### Lattice parameter a and elastic constant C13 of crystals of space group P4mm that contain silicon

Below are lattice parameter a and elastic constant C13 of 11 crystals of space group P4mm that contain silicon, calculated with SevenNet-l3i5 using SevenNet 0.13.0. Not every crystal listed is known to be makeable. Calculations of this kind cannot decide that, and some exist only on paper.

| crystal | a (Å) | C13 (GPa) |
|---|---|---|
| PdRu2Si3 | 3.174 | 37 |
| VAlSi2S2 | 3.431 | 43 |
| ScVSi2S2 | 3.511 | 71 |
| SrZrNi4Si4 | 3.908 | 88 |
| TaWSi3Ge | 3.273 | 119 |
| CoPd3Si4 | 3.254 | 131 |
| Ni3PtSi2Ge2 | 3.258 | 139 |
| Nb2V2SiGe | 3.595 | 149 |
| Pd3IrSi4 | 3.346 | 162 |
| Ni3PdPt2Si6 | 3.210 | 168 |
| RuWSi3Ge | 3.227 | 169 |

Across these crystals, knowing the elastic constant C13 says little about the lattice parameter a. The lattice parameter a is largest for SrZrNi4Si4 and smallest for PdRu2Si3, at 3.908 Å and 3.174 Å respectively.